**Band gaps, calculated for crystals of space group R-3 that contain fluorine**

Calculated values of band gaps are given for 9 crystals of space group R-3 that contain fluorine. The calculations used PBE0@PBE in GPAW 26.7.0. All structures were relaxed with PBEsol before these calculations. Mean atomic masses are taken from the formulae, not from the calculations.

| crystal | mean atomic mass (u) | band gap (eV) |
|---|---|---|
| CdPdF6 | 41.60 | 4.76 |
| NaBrF6 | 27.11 | 5.62 |
| LiBrF6 | 25.10 | 5.77 |
| NaBiF6 | 43.24 | 6.04 |
| CsBrF6 | 40.85 | 6.10 |
| CdSnF6 | 43.14 | 6.90 |
| NaAsF6 | 26.49 | 8.63 |
| CsNbF6 | 42.48 | 9.01 |
| NaPF6 | 20.99 | 10.65 |

The band gap does not follow the mean atomic mass in any clear way here.